Films that contain indium: surface energy and ionisation energy

This page collects calculated surface energy and ionisation energy for 12 films that contain indium. The calculations used PBE as implemented in the unnamed code.

| crystal | crystal structure | film | surface energy (J/m²) | ionisation energy (eV) |
|---|---|---|---|---|
| GaInSb2(11-20) | R3m | 11.4 Å | 0.37 | 4.52 |
| In2PN(11-20) | P3m1 | 7.8 Å | 0.37 | 5.26 |
| Ga3InN4(010) | Cm | 5.0 Å | 1.49 | 5.41 |
| InHO2(100) | Pmn2_1 | 16.7 Å | 1.10 | 6.42 |
| InAs(110) | zinc blende | 8.8 Å | 0.44 | 4.91 |
| InSb(110) | zinc blende | 9.4 Å | 0.34 | 4.57 |
| AlGaIn2P4(010) | Cm | 10.1 Å | 0.67 | 5.37 |
| Ga2In3As2P3(010) | Cm | 6.2 Å | 0.58 | 5.11 |
| InN(11-20) | wurtzite | 3.6 Å | 1.04 | 5.46 |
| In2WO6(001) | P4_2/mnm | 19.3 Å | 1.09 | 4.78 |
| GaInN2(11-20) | R3m | 6.8 Å | 1.23 | 5.35 |
| In2SbP(11-20) | P3m1 | 13.3 Å | 0.28 | 4.66 |

Across the table the ionisation energy ranges from 4.52 eV for GaInSb2(11-20) to 6.42 eV for InHO2(100). Crystals with a higher surface energy mostly have a higher ionisation energy as well.

In2WO6(001) goes against this tendency. Its surface energy is higher than that of In2PN(11-20) (1.09 J/m² against 0.37 J/m²), yet its ionisation energy is lower (4.78 eV against 5.26 eV). Likewise, GaInN2(11-20) has a higher surface energy than InN(11-20) (1.23 J/m² against 1.04 J/m²) but an ionisation energy that is lower (5.35 eV against 5.46 eV). Similar surface energies do not imply similar ionisation energies: InHO2(100) and In2WO6(001) have surface energies of 1.10 J/m² and 1.09 J/m² but ionisation energies of 6.42 eV and 4.78 eV.